**The maximum gap near the Fermi level and defect formation energy of point defects in crystals that contain nitrogen**

Using Quantum ESPRESSO with PBE, the maximum gap near the Fermi level and defect formation energy were calculated for 10 point defects in crystals that contain nitrogen, and the results are gathered in the table.

| crystal | crystal structure | defect | max. gap near the Fermi level (eV) | defect formation energy (eV) |
|---|---|---|---|---|
| Al3Ga3P5N | Cm | Al-on-Ga antisite (next to 2 N and 2 P), cell of 36 atoms | 0.34 | −0.90 |
| Sc2AlN3 | Immm | Al-on-Sc antisite, cell of 30 atoms | 0.73 | 1.71 |
| Si3Ge3N8 | P-6 | Li interstitial, cell of 29 atoms | 2.77 | 1.26 |
| Li2ZrN2 | P-3m1 | Li vacancy, cell of 44 atoms | 1.84 | 2.18 |
| Al3GaIn2N6 | P3m1 | In-on-Al antisite (site 2 of 3), cell of 36 atoms | 0.80 | 2.70 |
| AlGa3In2N6 | Cm | Al-on-Ga antisite (site 2 of 3), cell of 36 atoms | 1.06 | −1.81 |
| ZnSiN2 | R3m | N vacancy (next to 3 Si and 1 Zn), cell of 27 atoms | 0.61 | 4.48 |
| Al2GaN3 | Cm | Al-on-Ga antisite (site 1 of 2), cell of 36 atoms | 3.26 | −1.90 |
| Ca6SbAsN2 | Fm-3m | O interstitial, cell of 31 atoms | 0.30 | −2.41 |
| ScGaN2 | Pmmn | N-on-Ga antisite, cell of 32 atoms | 0.54 | 4.92 |

Knowing the maximum gap near the Fermi level of a crystal here tells us little about its defect formation energy. Among these crystals, the N-on-Ga antisite in ScGaN2 has the highest defect formation energy at 4.92 eV, while the O interstitial in Ca6SbAsN2 has the lowest at −2.41 eV.

Here the defects carry no charge, and their energies assume that atoms are exchanged with the pure elements.